### Crystals of three elements: minimum direct gaps

Given below are minimum direct gaps of 10 crystals of three elements, as calculated with LDA using CP2K. A separate PBE relaxation preceded these calculations. No calculation was needed for the mean atomic mass, which follows directly from the formula.

| crystal | minimum direct gap (eV) | mean atomic mass (u) |
|---|---|---|
| TiSi2O6 (C222) | 4.027 | 22.23 |
| MgI2O6 (P2_1) | 3.230 | 41.57 |
| Mg2ZnO3 (Immm) | 3.161 | 27.00 |
| ZrTiO4 (I-4m2) | 2.364 | 33.85 |
| AlTlO2 (Fd-3m) | 2.229 | 65.84 |
| Al5InN6 (R32) | 2.178 | 27.81 |
| MgZnO2 (C2/m) | 2.020 | 30.42 |
| In5S5Cl (P2_1/m) | 1.215 | 69.99 |
| In3ICl2 (P-6m2) | 1.072 | 90.38 |
| CdSnO3 (R-3) | 0.871 | 55.82 |

A tendency is seen: as the minimum direct gap rises, the mean atomic mass mostly falls. The trend is not followed by MgI2O6 and Al5InN6. The minimum direct gap of MgI2O6 is larger (3.230 eV, against 2.178 eV for Al5InN6), while the mean atomic mass of MgI2O6, at 41.57 u, is higher than the 27.81 u of Al5InN6. Another exception is given by AlTlO2 and MgZnO2. The minimum direct gap of AlTlO2 is larger, at 2.229 eV against 2.020 eV, but its mean atomic mass of 65.84 u is higher than that of MgZnO2, which is 30.42 u. At 4.027 eV, the minimum direct gap of TiSi2O6 is the largest in the table. The smallest is that of CdSnO3, at 0.871 eV. Averaged over the 3 crystals that contain indium, the minimum direct gap is 1.488 eV. Over the remaining crystals it is 2.557 eV.